Calculated distance to the site's neighbours, change in volume per atom and substitution energy of iodine-doped crystals

Calculated values of distance to the site's neighbours, change in volume per atom and substitution energy are given for 7 iodine-doped crystals. All calculations were carried out in the unnamed plane-wave code at the r2SCAN+D3(BJ)-ATM level.

```
crystal,crystal structure,defect,mean distance to neighbours (Å),change in volume (%),substitution energy (eV)
ZrSeS,P3m1,"I-doped, cell of 27 atoms",2.9956,1.618,0.31
Pt3Te4,R-3m,"I-doped, cell of 28 atoms",2.7888,0.830,0.46
ZrMoS4,P-6m2,"I-doped, −1.6% biaxial strain in the (0001) plane, cell of 24 atoms",2.9406,3.700,0.65
Hf5Te4,I4/m,"I-doped, cell of 27 atoms",2.9697,-0.068,0.91
ZrTe,WC type,"I-doped, cell of 36 atoms",2.9450,0.158,1.24
MoS2,R3m,"I-doped, cell of 48 atoms",2.7856,2.509,2.33
GaCuSeS,Cc,"I-doped, +0.75% biaxial strain in the (001) plane, cell of 32 atoms",2.7364,3.094,2.36
```

The distances to the site's neighbours range from 2.7364 Å for I-doped GaCuSeS to 2.9956 Å for I-doped ZrSeS. When the crystals are compared in pairs, the one with the higher substitution energy usually has the smaller distance to the site's neighbours.

Compare I-doped Hf5Te4 and I-doped Pt3Te4: the substitution energy is higher for I-doped Hf5Te4 (0.91 eV against 0.46 eV), whereas the distance to the site's neighbours of I-doped Hf5Te4 is larger (2.9697 Å against 2.7888 Å). This does not follow the tendency. For the subset of 3 crystals that contain zirconium, the average distance to the site's neighbours amounts to 2.9604 Å, whereas the other crystals average 2.8201 Å.